**Calculated density, Fermi velocity and formation energy: crystals of space group R3m**

The density, Fermi velocity and formation energy in the following table are calculated values. They were obtained with LDA in VASP 6.6.1 for 9 crystals of space group R3m.

```json
[
  {"crystal": "HfTaCN", "density (g/cm³)": 14.5, "mean Fermi velocity (×10⁵ m/s)": 7.974, "formation energy (eV/atom)": -1.3737},
  {"crystal": "TaNbCN", "density (g/cm³)": 11.7, "mean Fermi velocity (×10⁵ m/s)": 7.881, "formation energy (eV/atom)": -1.0496},
  {"crystal": "HfNbCN", "density (g/cm³)": 11.1, "mean Fermi velocity (×10⁵ m/s)": 6.976, "formation energy (eV/atom)": -1.3786},
  {"crystal": "TiTaCN", "density (g/cm³)": 10.5, "mean Fermi velocity (×10⁵ m/s)": 6.923, "formation energy (eV/atom)": -1.3405},
  {"crystal": "TiTaC2", "density (g/cm³)": 8.0, "mean Fermi velocity (×10⁵ m/s)": 4.938, "formation energy (eV/atom)": -0.1094},
  {"crystal": "SiSnSb2", "density (g/cm³)": 4.9, "mean Fermi velocity (×10⁵ m/s)": 4.543, "formation energy (eV/atom)": 0.2694},
  {"crystal": "HfVCN", "density (g/cm³)": 10.6, "mean Fermi velocity (×10⁵ m/s)": 4.162, "formation energy (eV/atom)": -1.2544},
  {"crystal": "MgSnSb2", "density (g/cm³)": 4.8, "mean Fermi velocity (×10⁵ m/s)": 3.757, "formation energy (eV/atom)": -0.0597},
  {"crystal": "ZrTiSi", "density (g/cm³)": 5.0, "mean Fermi velocity (×10⁵ m/s)": 2.388, "formation energy (eV/atom)": -0.2834}
]
```

Of all crystals in the table, HfTaCN has the highest Fermi velocity (7.974 ×10⁵ m/s), and ZrTiSi has the lowest Fermi velocity (2.388 ×10⁵ m/s). In most cases, the crystals whose Fermi velocity is higher are also those whose density is higher. One exception is TiTaC2, whose Fermi velocity of 4.938 ×10⁵ m/s is higher than the 4.162 ×10⁵ m/s of HfVCN, whilst its density, 8.0 g/cm³, is lower than 10.6 g/cm³. The series HfVCN 4.162 ×10⁵ m/s, HfNbCN 6.976 ×10⁵ m/s, HfTaCN 7.974 ×10⁵ m/s replaces one element by the next one down its group, and each replacement raises the Fermi velocity.